Calculations with HSE03 in VASP 6.6.1 gave the ionisation energy, band gap and electron affinity of the 7 films that contain sulfur listed here. The crystal structures had been relaxed beforehand with r2SCAN.

```
crystal	crystal structure	film	ionisation energy (eV)	band gap (eV)	electron affinity (eV)
ZrSnS4(110)	Imma	7.7 Å	6.653	1.540	5.113
CuInS2(110)	I-42d	7.8 Å	5.684	1.553	4.131
Cd2HgTeS2(11-20)	P3m1	8.6 Å	5.802	1.734	4.068
CdHgSeS(11-20)	R3m	4.2 Å	6.073	2.200	3.873
SnPb4Te3S2(11-20)	R-3m	4.4 Å	5.013	1.643	3.369
SnPb4TeS4(11-20)	R3m	4.2 Å	4.813	1.747	3.065
Na2S(111)	antifluorite	11.3 Å	4.554	3.118	1.436
```

The crystals with the larger band gap generally had the smaller electron affinity. The tendency did not hold for Cd2HgTeS2(11-20) and SnPb4Te3S2(11-20). With a larger band gap (1.734 eV against 1.643 eV), Cd2HgTeS2(11-20) nevertheless had the larger electron affinity of the two (4.068 eV against 3.369 eV). For the 3 crystals that contain tin, the mean band gap came to 1.643 eV. The remaining crystals averaged 2.151 eV.